**Band gap, extinction coefficient at 589 nm, refractive index at 193 nm and reflectance at 589 nm in crystals of four elements**

The table holds calculated band gap, extinction coefficient at 589 nm, refractive index at 193 nm and reflectance at 589 nm. It covers 6 crystals of four elements. The calculations used v2-sregTM in VASP 6.6.1. The atomic positions and cells were relaxed with r2SCAN before this step.

```
crystal            band gap (eV)  extinction coefficient at 589 nm  refractive index at 193 nm  reflectance at 589 nm (%)
Ba2TaBiO6 (R-3)            2.636                              0.00                       1.825                      18.30
Ba2TaAsO6 (Fm-3m)          2.378                              0.00                       1.752                      20.61
AlGaSbAs (Pmm2)            0.402                              0.76                       0.915                      38.58
GaInSbAs (Pmm2)            0.000                              1.38                       0.837                      39.95
Ba2TiTaO6 (Fm-3m)          0.000                              0.10                       1.990                       7.36
GaBSbAs (Pmm2)             0.000                              0.57                       1.103                      39.55
```

Split the table. The 3 crystals that contain oxygen average 1.671 eV in band gap. The others average 0.134 eV. As a rule, the band gap is smaller where the extinction coefficient at 589 nm is higher. The rule is not strict. Not every pair fits. For AlGaSbAs the extinction coefficient at 589 nm is 0.76 and the band gap is 0.402 eV. For Ba2TiTaO6 they are 0.10 and 0.000 eV. The band gap of AlGaSbAs is larger, although its extinction coefficient at 589 nm is higher.